Results for crystals of space group I-4: elastic constant C12, minimum direct gap, density and elastic constant C44

The table below lists the elastic constant C12, minimum direct gap, density and elastic constant C44 of 8 crystals of space group I-4, all of which were calculated with PBE in GPAW. With PBE, the calculated volumes are generally a little above the measured values, so the densities are somewhat underestimated.

| crystal | C12 (GPa) | minimum direct gap (eV) | density (g/cm³) | C44 (GPa) |
|---|---|---|---|---|
| ScAsO4 | -7 | 4.55 | 2.21 | 3.8 |
| SiGeS4 | -1 | 2.49 | 2.61 | 24.7 |
| Ga2CdTe4 | 16 | 1.06 | 5.40 | 21.8 |
| K2CdSiSe4 | 17 | 2.00 | 3.57 | 10.9 |
| CaGa2Se4 | 18 | 2.22 | 4.22 | 15.7 |
| Ga2CdSe4 | 21 | 1.35 | 4.98 | 26.6 |
| Ga2CdS4 | 25 | 2.06 | 3.80 | 30.7 |
| Al5AsP4 | 49 | 1.98 | 2.59 | 58.4 |

The elastic constant C12 ranges from -7 GPa for ScAsO4 up to 49 GPa for Al5AsP4. Looking across the table, the elastic constant C44 and the elastic constant C12 mostly move together, so that a higher elastic constant C44 usually comes with a higher elastic constant C12. Against this trend, SiGeS4 combines a higher elastic constant C44 than K2CdSiSe4 (24.7 GPa versus 10.9 GPa) with an elastic constant C12 that is lower (-1 GPa versus 17 GPa). Along Ga2CdS4 25 GPa, Ga2CdSe4 21 GPa, Ga2CdTe4 16 GPa, where only one element is replaced by the next one down its group, each step brings a drop in the elastic constant C12.